## Computed band gaps for crystals that contain sulfur

Listed here are 13 crystals that contain sulfur together with their band gaps, which were computed with PBE+D3 using CP2K. The calculations start from structures that had already been relaxed with PBE+D3(BJ). The mean atomic mass listed in the table is not a result of the calculations but follows directly from the chemical formula.

| crystal | band gap (eV) | mean atomic mass (u) |
|---|---|---|
| Bi2Sb2Te5S (Pm) | 0.254 | 133.15 |
| Sb4Te3S3 (Cm) | 0.534 | 96.60 |
| GaInS2 (P-3m1) | 0.960 | 62.17 |
| Bi3SbTe3S3 (Pm) | 0.351 | 122.77 |
| GaInS2 (P-6m2) | 0.974 | 62.17 |
| SnS2 (P6_3mc) | 0.997 | 60.94 |
| As2Se3S11 (P-1) | 0.740 | 46.21 |
| Ga4Te3S3 (Cm) | 0.000 | 75.79 |
| Au2SO4 (Fddd) | 0.937 | 70.00 |
| SnSeS (C2/m) | 0.662 | 76.58 |
| As2S3 (P2_1/c) | 1.501 | 49.20 |
| Ag2SO4 (Fddd) | 1.183 | 44.54 |
| Ga2SeS (R3m) | 1.043 | 62.62 |

There is a general tendency for the mean atomic mass to be lower in crystals whose band gap is larger. Ga2SeS and As2Se3S11 go against this: Ga2SeS has the larger band gap of the two (1.043 eV against 0.740 eV), yet its mean atomic mass is higher (62.62 u against 46.21 u). At one end of the range stands As2S3, whose band gap of 1.501 eV is the largest in the table, and at the other end Ga4Te3S3, with 0.000 eV.